Calculated Debye temperature, Poisson's ratio and bulk modulus of crystals that contain nitrogen

VASP 6.6.1 calculations with PBEsol give the Debye temperature, Poisson's ratio and bulk modulus listed here for 13 crystals that contain nitrogen.

| crystal | structure | elastic Debye temperature (K) | Poisson's ratio | bulk modulus (GPa) |
|---|---|---|---|---|
| Sc3AlN4 | Imm2 | 648 | 0.31 | 175 |
| Zr2PN | P4/mmm | 548 | 0.26 | 182 |
| HfNbN2 | P4/mmm | 566 | 0.28 | 311 |
| CsZn4AsN2 | P4/mmm | 267 | 0.31 | 58 |
| GaBSbN | Pmn2_1 | 470 | 0.23 | 115 |
| B2PN | R3m | 1215 | 0.17 | 222 |
| Nb2SN | P6_3/mmc | 321 | 0.40 | 170 |
| YSc2GaN4 | P2/m | 680 | 0.24 | 191 |
| AlB2N3 | I-4m2 | 1362 | 0.21 | 303 |
| B3P2N | Imm2 | 1198 | 0.15 | 207 |
| Sc3AlN4 | Pm-3m | 941 | 0.19 | 218 |
| ScInN2 | P4/nmm | 624 | 0.24 | 194 |
| TaNbN2 | Pc | 703 | 0.20 | 351 |

The Poisson's ratio is highest for Nb2SN, at 0.40, and lowest for B3P2N, at 0.15. A lower Debye temperature is mostly found in crystals whose Poisson's ratio is higher. The trend fails for Sc3AlN4 (Imm2) against GaBSbN. Poisson's ratio: 0.31 and 0.23. Debye temperature: 648 K and 470 K. So Sc3AlN4 (Imm2) has the higher Poisson's ratio, yet its Debye temperature is higher.